Computed density and volume per atom for crystals of three elements

Calculations with PBE in the unnamed code gave the density and volume per atom listed here for 14 crystals of three elements. The mean atomic mass needed no calculation beyond the formula.

```
crystal,structure,mean atomic mass (u),density (g/cm³),volume per atom (Å³)
Sc2SiF2,P6_3/mmc,31.20,3.3,15.7
Al5GaAs6,Pmm2,54.51,3.8,23.5
Be3CdO4,P-62c,25.43,4.2,10.0
BaZnH4,P4/mmm,34.46,4.8,11.9
Mg3BiSb,P3m1,80.73,4.9,27.6
Zr2Zn2N3,P4mm,50.75,5.1,16.4
Ga2BAs3,P4/mmm,62.50,5.3,19.7
In4SbAs3,P-43m,100.73,5.3,31.3
RbFe2As2,I4/mmm,69.40,5.6,20.4
BaTiO3,R3m,46.64,5.8,13.4
TiNbTe3,P-31m,104.71,6.9,25.3
RbReB2,P4/mmm,73.32,7.2,16.9
BiFeO3,R3c,62.56,8.0,13.0
TaW2Ge3,P4/mmm,127.75,9.5,22.2
```

As a tendency, crystals with a higher mean atomic mass also showed a higher density. A counterexample was Mg3BiSb compared with BaTiO3. Its mean atomic mass of 80.73 u exceeded the 46.64 u of BaTiO3, but its density of 4.9 g/cm³ was lower than the 5.8 g/cm³ of BaTiO3. The atoms of Mg3BiSb were heavier, yet it was less dense than BaTiO3. The reason was the volume per atom, 27.6 Å³ for Mg3BiSb and 13.4 Å³ for BaTiO3. Of all entries, the density was highest for TaW2Ge3 (9.5 g/cm³) and lowest for Sc2SiF2 (3.3 g/cm³).